Crystals of the CsCl type and their calculated density of states near the Fermi level and Fermi velocity

The following table gives density of states near the Fermi level and Fermi velocity for 14 crystals of the CsCl type. The values were obtained from LDA calculations performed with FLEUR. The geometries were not optimised in these runs but taken from relaxations performed with PBEsol. Mean atomic mass is included as a quantity fixed by the formula, independent of the calculations.

<table>
<tr><th>crystal</th><th>DOS within 0.2 eV of the Fermi level (states/eV per atom)</th><th>mean atomic mass (u)</th><th>mean Fermi velocity (×10⁵ m/s)</th></tr>
<tr><td>FeRu</td><td>1.30</td><td>78</td><td>4.18</td></tr>
<tr><td>LiAu</td><td>0.26</td><td>102</td><td>10.71</td></tr>
<tr><td>RuRe</td><td>1.86</td><td>144</td><td>3.70</td></tr>
<tr><td>BeNi</td><td>0.48</td><td>34</td><td>4.36</td></tr>
<tr><td>YAl</td><td>0.36</td><td>58</td><td>5.34</td></tr>
<tr><td>TiPd</td><td>1.55</td><td>77</td><td>3.59</td></tr>
<tr><td>TiCo</td><td>1.38</td><td>53</td><td>3.16</td></tr>
<tr><td>TaRu</td><td>1.54</td><td>141</td><td>3.49</td></tr>
<tr><td>TiNi</td><td>1.39</td><td>53</td><td>3.42</td></tr>
<tr><td>ScAu</td><td>0.79</td><td>121</td><td>5.07</td></tr>
<tr><td>MnSi</td><td>0.95</td><td>42</td><td>4.07</td></tr>
<tr><td>TiPt</td><td>1.43</td><td>121</td><td>3.91</td></tr>
<tr><td>CaCd</td><td>0.65</td><td>76</td><td>6.88</td></tr>
<tr><td>BaZn</td><td>0.73</td><td>101</td><td>6.34</td></tr>
</table>

Among the crystals listed, LiAu has the highest Fermi velocity (10.71 ×10⁵ m/s) and TiCo the lowest (3.16 ×10⁵ m/s). As a rule, though not without exception, the crystals with a higher Fermi velocity show a lower density of states near the Fermi level. RuRe and TiCo run against this tendency. The Fermi velocity of RuRe is higher (3.70 ×10⁵ m/s against 3.16 ×10⁵ m/s), yet its density of states near the Fermi level is higher (1.86 states/eV per atom against 1.38 states/eV per atom). A further exception concerns TiPd and TiNi. TiPd has the higher Fermi velocity (3.59 ×10⁵ m/s against 3.42 ×10⁵ m/s), yet its density of states near the Fermi level (1.55 states/eV per atom) is higher than that of TiNi (1.39 states/eV per atom). Separating the table into the 4 crystals that contain titanium and the rest gives mean values of Fermi velocity of 3.52 ×10⁵ m/s and 5.41 ×10⁵ m/s, respectively.